Minimum optical phonon frequency, density and mean nearest-neighbour distance of crystals of space group P-4m2

What follows are calculated minimum optical phonon frequency, density and mean nearest-neighbour distance for 9 crystals of space group P-4m2. I did the calculations in the chgnet package at the CHGNet 0.3.0 level.

```
crystal  min. optical phonon at Γ (cm⁻¹)  density (g/cm³)  mean nearest-neighbour distance (Å)
Cd2TeSe                            27.98             5.43                                 2.74
CdZnS2                             55.83             4.36                                 2.42
GaInAs2                            48.63             5.20                                 2.55
InAlSb2                            21.61             4.81                                 2.75
HfTiO4                           −109.48             7.41                                 1.98
Zn2SeS                             94.45             4.61                                 2.40
ZnCdSe2                            37.97             5.24                                 2.55
ZnCdTe2                            25.25             5.48                                 2.74
Hf3VO8                           −183.47             8.96                                 2.02
```

Of all the crystals here, Zn2SeS has the highest minimum optical phonon frequency, 94.45 cm⁻¹, and Hf3VO8 the lowest minimum optical phonon frequency, −183.47 cm⁻¹. Where the density is higher, the minimum optical phonon frequency is mostly lower. Cd2TeSe and InAlSb2 don't fit the trend. Although Cd2TeSe has the higher density (5.43 g/cm³ versus 4.81 g/cm³), its minimum optical phonon frequency is higher: 27.98 cm⁻¹ against 21.61 cm⁻¹. Split by whether they contain zinc, the crystals give mean minimum optical phonon frequencies of 53.38 cm⁻¹ (those 4) and −38.95 cm⁻¹ (the rest).

If you see a negative frequency in the table, please read it as an imaginary one. I take that as a sign that the structure is not stable in this form.